The values in the following table are the Fermi velocity and density of states near the Fermi level of 6 crystals that contain germanium. I obtained them from LDA calculations carried out in GPAW. The structures used here had been relaxed beforehand with r2SCAN, not with the method of the calculations themselves.

| crystal | structure | mean Fermi velocity (×10⁵ m/s) | DOS within 0.2 eV of the Fermi level (states/eV per atom) |
|---|---|---|---|
| Hf2GeC | Imm2 | 3.36 | 0.7 |
| WGeC2 | P3m1 | 5.29 | 0.2 |
| Co2ReGe | Heusler | 1.63 | 2.0 |
| ZrTiSiGe | Pmmm | 3.59 | 0.6 |
| PtGeO2 | R-3m | 3.58 | 0.5 |
| GeSn | Fmmm | 8.97 | 0.4 |

A higher density of states near the Fermi level mostly goes with a lower Fermi velocity in this table. Compare ZrTiSiGe and PtGeO2. Although the density of states near the Fermi level of ZrTiSiGe (0.6 states/eV per atom) is higher than that of PtGeO2 (0.5 states/eV per atom), the Fermi velocity of ZrTiSiGe (3.59 ×10⁵ m/s) is higher than that of PtGeO2 (3.58 ×10⁵ m/s). I find the highest density of states near the Fermi level for Co2ReGe and the lowest for WGeC2, at 2.0 states/eV per atom and 0.2 states/eV per atom respectively.